Listed are 14 point defects in crystals that contain silicon with their defect formation energy and maximum shift of a host atom, as calculated with PBEsol in the unnamed plane-wave code.

```json
[
  {"crystal": "Ti2Pt2SiGe", "crystal structure": "R3m", "defect": "Ge-on-Ti antisite (site 1 of 2), cell of 24 atoms", "defect formation energy (eV)": 2.2, "max. shift of a host atom (Å)": 0.039},
  {"crystal": "TiPd5Si", "crystal structure": "P4/mmm", "defect": "Ti-on-Pd antisite (12-fold site), cell of 28 atoms", "defect formation energy (eV)": 1.1, "max. shift of a host atom (Å)": 0.063},
  {"crystal": "ZrTi3Si4", "crystal structure": "Pm", "defect": "Zr-on-Ti antisite (site 2 of 3), cell of 32 atoms", "defect formation energy (eV)": -0.1, "max. shift of a host atom (Å)": 0.074},
  {"crystal": "Si5Ge3", "crystal structure": "Amm2", "defect": "Cu interstitial, +1% biaxial strain in the (100) plane, cell of 33 atoms", "defect formation energy (eV)": 1.3, "max. shift of a host atom (Å)": 0.081},
  {"crystal": "Si3GeO8", "crystal structure": "Cmmm", "defect": "Si vacancy (site 2 of 2), cell of 23 atoms", "defect formation energy (eV)": 14.2, "max. shift of a host atom (Å)": 0.122},
  {"crystal": "ZrTiSi4", "crystal structure": "Amm2", "defect": "Ti vacancy, cell of 29 atoms", "defect formation energy (eV)": 3.0, "max. shift of a host atom (Å)": 0.154},
  {"crystal": "GaCuSiSe4", "crystal structure": "I-4", "defect": "Cu vacancy, cell of 34 atoms", "defect formation energy (eV)": 0.9, "max. shift of a host atom (Å)": 0.204},
  {"crystal": "TiSi3O8", "crystal structure": "P2/m", "defect": "Ti vacancy, cell of 47 atoms", "defect formation energy (eV)": 13.5, "max. shift of a host atom (Å)": 0.274},
  {"crystal": "BaMg2Zn2Si3", "crystal structure": "P-4m2", "defect": "Si-on-Mg antisite, cell of 32 atoms", "defect formation energy (eV)": 0.6, "max. shift of a host atom (Å)": 0.434},
  {"crystal": "BaSi2", "crystal structure": "CdI2 type", "defect": "C interstitial, cell of 28 atoms", "defect formation energy (eV)": 2.2, "max. shift of a host atom (Å)": 0.444},
  {"crystal": "SiGe", "crystal structure": "Cm", "defect": "Ge vacancy (site 3 of 3), cell of 31 atoms", "defect formation energy (eV)": 3.2, "max. shift of a host atom (Å)": 0.490},
  {"crystal": "Si6Ge3Sn2C", "crystal structure": "P1", "defect": "Ge vacancy (next to 1 C), cell of 35 atoms", "defect formation energy (eV)": 0.8, "max. shift of a host atom (Å)": 0.521},
  {"crystal": "SnSiO4", "crystal structure": "Cmmm", "defect": "O vacancy (4-fold site), cell of 23 atoms", "defect formation energy (eV)": 3.6, "max. shift of a host atom (Å)": 0.828},
  {"crystal": "Y2Sc2Si3", "crystal structure": "P-6m2", "defect": "Si interstitial, cell of 29 atoms", "defect formation energy (eV)": -1.2, "max. shift of a host atom (Å)": 1.475}
]
```

The Si vacancy in Si3GeO8 has the highest defect formation energy in the table, 14.2 eV. The lowest defect formation energy, -1.2 eV, belongs to the Si interstitial in Y2Sc2Si3. There is no evident relation between the maximum shift of a host atom and the defect formation energy among the crystals listed. Averaged over the 3 crystals that contain oxygen, the defect formation energy is 10.4 eV. For the rest it is 1.3 eV.

Only neutral defects are considered. Atoms are exchanged with the pure elements.